**Calculated band gaps of crystals that contain chlorine**

The following table gives calculated values for the band gaps of 12 crystals that contain chlorine. The calculations were carried out in GPAW with r2SCAN+D3(BJ). Before these calculations were made, the structures were relaxed with PBE+D3(BJ). We should point out that the mean atomic mass is simply obtained from the formula and was not calculated.

```
crystal	band gap (eV)	mean atomic mass (u)
AlCl3 (C2/m)	5.78	33
CdCl2 (R-3m)	4.04	61
SnCl4 (P2/c)	2.74	52
BiSbI3Cl3 (P3)	2.44	102
Au2BrCl (I-4m2)	1.95	127
Au4BrCl3 (Imm2)	1.92	122
AuCl (I4_1/amd)	1.88	116
SiPCl (Ima2)	1.67	32
AuBiCl4 (C2/m)	1.37	91
SiAsCl (Ima2)	1.27	46
CuCl2 (fluorite)	0.00	45
CuCl2 (R-3m)	0.00	45
```

We find no clear connection between band gap and mean atomic mass among these crystals.